Calculated maximum gap near the Fermi level and change in volume per atom of point defects in crystals that contain aluminium

Listed below are 18 point defects in crystals that contain aluminium with their maximum gap near the Fermi level and change in volume per atom, all calculated with r2SCAN using VASP.

| crystal | crystal structure | defect | max. gap near the Fermi level (eV) | change in volume (%) |
|---|---|---|---|---|
| Al2GaAs3 | P3m1 | S-doped, cell of 24 atoms | 1.163 | −0.357 |
| Ga3AlAs4 | P3m1 | Si-doped, cell of 32 atoms | 1.021 | −0.266 |
| GaAlAs2 | Cm | Zn-doped, cell of 32 atoms | 1.613 | −0.143 |
| Al2InN3 | P3m1 | Cd-doped, cell of 48 atoms | 1.327 | −0.082 |
| Al5As2P3 | R3m | Ga-doped, cell of 30 atoms | 1.656 | −0.046 |
| AlGa2SbAs2 | Cm | 8.33% Ge | 0.923 | 0.052 |
| LaScAl2O6 | Imm2 | Ge-doped, cell of 40 atoms | 4.139 | 0.638 |
| YAlO3 | R-3c | 8.33% N | 3.531 | 1.078 |
| AlGa3Sb4 | Amm2 | Te-doped, cell of 32 atoms | 0.372 | 1.119 |
| Al4C3 | R-3m | B-doped, −1.5% biaxial strain in the (0001) plane, cell of 28 atoms | 0.976 | 1.230 |
| AlN | rock salt | Zn-doped, cell of 32 atoms | 5.315 | 1.404 |
| Al5GaSb6 | P3m1 | Sn-doped, cell of 36 atoms | 0.764 | 1.685 |
| Al4GaAs5 | Cm | 12.5% Cd | 1.579 | 1.946 |
| GaAlN2 | P3m1 | Sn-doped, cell of 36 atoms | 2.813 | 2.721 |
| Sc3AlN4 | R-3m | Cd-doped, cell of 32 atoms | 0.794 | 2.975 |
| Al3GaP4 | Pmn2_1 | 16.7% Sn | 1.333 | 3.339 |
| ScAl2InO6 | P-3m1 | Cl-doped, cell of 40 atoms | 3.141 | 4.186 |
| AlCuO2 | P6_3/mmc | P-doped, cell of 32 atoms | 1.424 | 5.005 |

Sorting by the change in volume per atom gives no clear order in the maximum gap near the Fermi level.